Point defects in crystals that contain nitrogen: maximum gap near the Fermi level and maximum atomic spin moment

Computed with MS2 (VASP 6.6.1): maximum gap near the Fermi level and maximum atomic spin moment for 13 point defects in crystals that contain nitrogen. All structures had been relaxed with r2SCAN before these runs.

<table>
<tr><th>crystal</th><th>crystal structure</th><th>defect</th><th>max. gap near the Fermi level (eV)</th><th>max. spin moment of an atom (μB)</th></tr>
<tr><td>AlGa5N6</td><td>R3</td><td>20% Fe</td><td>1.3</td><td>3.891</td></tr>
<tr><td>SiGe5N8</td><td>I-4</td><td>Ge vacancy (site 2 of 2), cell of 27 atoms</td><td>0.9</td><td>0.543</td></tr>
<tr><td>Si3Ge2SnN8</td><td>Pm</td><td>In-doped, cell of 28 atoms</td><td>1.9</td><td>0.390</td></tr>
<tr><td>YScInN3</td><td>P3m1</td><td>Y vacancy, cell of 23 atoms</td><td>1.0</td><td>0.353</td></tr>
<tr><td>Si5Ge7N16</td><td>P1</td><td>N interstitial, cell of 29 atoms</td><td>1.4</td><td>0.340</td></tr>
<tr><td>Sr2SiCN4</td><td>C2/m</td><td>Ga-doped, cell of 32 atoms</td><td>1.0</td><td>0.339</td></tr>
<tr><td>Si2SnN4</td><td>Pm</td><td>Sb-doped, cell of 28 atoms</td><td>0.6</td><td>0.315</td></tr>
<tr><td>Al5Ga3N8</td><td>Pm</td><td>Mg-doped, cell of 32 atoms</td><td>3.1</td><td>0.272</td></tr>
<tr><td>Ba2H3NO6</td><td>P-62m</td><td>La-doped, cell of 24 atoms</td><td>3.2</td><td>0.267</td></tr>
<tr><td>MgSiN2</td><td>I-42d</td><td>Sb-doped, cell of 40 atoms</td><td>1.6</td><td>0.223</td></tr>
<tr><td>Si5GeN8</td><td>I-4</td><td>20% Al</td><td>3.3</td><td>0.109</td></tr>
<tr><td>BN</td><td>–</td><td>N vacancy, sheet, cell of 31 atoms</td><td>2.9</td><td>0.091</td></tr>
<tr><td>Si3N4</td><td>P31c</td><td>S-doped, cell of 28 atoms</td><td>4.4</td><td>0.063</td></tr>
</table>

The maximum gap near the Fermi level and the maximum atomic spin moment tend to move in opposite directions: larger maximum gap near the Fermi level, smaller maximum atomic spin moment. AlGa5N6 with 20% Fe breaks the pattern relative to Sb-doped Si2SnN4, with a larger maximum gap near the Fermi level (1.3 eV vs 0.6 eV) but a larger maximum atomic spin moment (3.891 μB vs 0.315 μB).

In-doped Si3Ge2SnN8 is likewise an exception. Compared with Ga-doped Sr2SiCN4, it has the larger maximum gap near the Fermi level (1.9 eV against 1.0 eV), while its maximum atomic spin moment (0.390 μB) is larger than that of Ga-doped Sr2SiCN4 (0.339 μB). At 3.891 μB, the maximum atomic spin moment of AlGa5N6 with 20% Fe is the largest here. The maximum atomic spin moment of S-doped Si3N4, 0.063 μB, is the smallest.